**Calculated lattice parameter b, density and formation energy of crystals of space group Pm that contain nitrogen**

Using PET-OMat-S+D3(BJ) as implemented in UPET, we obtain the lattice parameter b, density and formation energy of 7 crystals of space group Pm that contain nitrogen, shown in the table.

| crystal | b (Å) | density (g/cm³) | formation energy (eV/atom) |
|---|---|---|---|
| V3Al3N8 | 3.192 | 3.502 | −0.869 |
| Nb3Al3N8 | 3.331 | 4.149 | −0.906 |
| Si3Ge2SnN8 | 3.047 | 4.572 | −0.600 |
| SiGeSn2C2N8 | 3.002 | 5.044 | 0.233 |
| Y3Al3Sb2N8 | 3.392 | 5.202 | −1.016 |
| Ta3Al3N8 | 3.333 | 6.623 | −1.066 |
| Hf2GeN4 | 3.369 | 7.772 | −1.086 |

The formation energy mostly decreases as the lattice parameter b increases: a larger lattice parameter b usually comes with a lower formation energy. The tendency does not hold for Y3Al3Sb2N8 and Ta3Al3N8. With a lattice parameter b of 3.392 Å, Y3Al3Sb2N8 exceeds Ta3Al3N8 (3.333 Å) in this respect, but its formation energy of −1.016 eV/atom is higher than that of Ta3Al3N8, which is −1.066 eV/atom.